The entries in the table are the density of states near the Fermi level, distance to the site's neighbours and change in volume per atom of 11 point defects in crystals that contain tungsten, computed with r2SCAN in VASP 6.6.1.

| crystal | crystal structure | defect | DOS within 0.4 eV of the Fermi level (states/eV per atom) | mean distance to neighbours (Å) | change in volume (%) |
|---|---|---|---|---|---|
| Ti3WC4 | R-3m | 16.7% V | 0.32 | 2.1170 | −1.480 |
| CrW2MoC4 | Pmm2 | 12.5% Re | 0.20 | 2.1812 | −0.364 |
| TiTa2WSi4 | Pmm2 | Mo-doped, cell of 32 atoms | 0.44 | 2.7710 | −0.305 |
| ZrW2 | cubic Laves | 25% Sc | 0.55 | 3.1966 | −0.295 |
| TiWGe2 | Pmm2 | 12.5% Ga | 0.44 | 2.8165 | −0.115 |
| HfNbWC3 | P3m1 | 3.7% N | 0.33 | 2.3264 | 0.066 |
| W3Mo5N8 | P3m1 | 4.17% O | 0.39 | 2.2391 | 0.190 |
| RuWO5 | Pmma | Ta-doped, cell of 28 atoms | 0.18 | 1.9503 | 0.667 |
| WN | P6_3mc | Bi-doped, cell of 32 atoms | 0.37 | 2.4323 | 3.867 |
| RuWO4 | Cmmm | 6.25% P | 0.32 | 2.2036 | 4.465 |
| Ti4WC5 | R-3m | 20% S | 0.45 | 2.5330 | 9.474 |

There is a general tendency in the table for the density of states near the Fermi level to be higher when the distance to the site's neighbours is larger. TiWGe2 with 12.5% Ga and Ti4WC5 with 20% S show that the rule can fail. The distance to the site's neighbours is larger for TiWGe2 with 12.5% Ga (2.8165 Å) than for Ti4WC5 with 20% S (2.5330 Å), whereas the density of states near the Fermi level is lower for TiWGe2 with 12.5% Ga (0.44 states/eV per atom) than for Ti4WC5 with 20% S (0.45 states/eV per atom). Of the crystals listed, ZrW2 with 25% Sc has the largest distance to the site's neighbours, 3.1966 Å, and Ta-doped RuWO5 the smallest, 1.9503 Å.